**Crystals of space group Fm-3m: Debye temperature and lattice thermal conductivity at 300 K**

Here we look at 9 crystals of space group Fm-3m. Their Debye temperature and lattice thermal conductivity at 300 K were calculated in UPET with PET-OMAD-S, and the table below shows the results.

```
crystal    elastic Debye temperature (K)  lattice thermal conductivity at 300 K (W/(m K))
Ba2HfTiO6                         519.82                                              6.5
Ba2TiSnO6                         534.74                                              6.5
Ba2ZrTiO6                         551.12                                              5.9
Sr6SnO8                           413.01                                              4.6
Sr6HfO8                           427.14                                              4.4
Sr6ZrO8                           432.92                                              4.4
Sr6TiO8                           478.98                                              3.9
Ba2ZnWO6                          385.79                                              3.8
Ba2ZnTeO6                         421.04                                              3.0
```

The Debye temperature ranges from 385.79 K for Ba2ZnWO6 up to 551.12 K for Ba2ZrTiO6. As a rule, though not without exceptions, the crystals whose lattice thermal conductivity at 300 K is higher are also those whose Debye temperature is higher. Contrary to this tendency, Sr6SnO8 has a higher lattice thermal conductivity at 300 K than Sr6TiO8 (4.6 W/(m K) against 3.9 W/(m K)), while its Debye temperature is lower (413.01 K against 478.98 K). In Sr6TiO8 478.98 K, Sr6ZrO8 432.92 K, Sr6HfO8 427.14 K, where only one element changes down a group of the periodic table, each step brings a lower Debye temperature. If we split the table into the 4 crystals that contain titanium and the remaining ones, the mean Debye temperature is 521.16 K for the first group and 415.98 K for the second.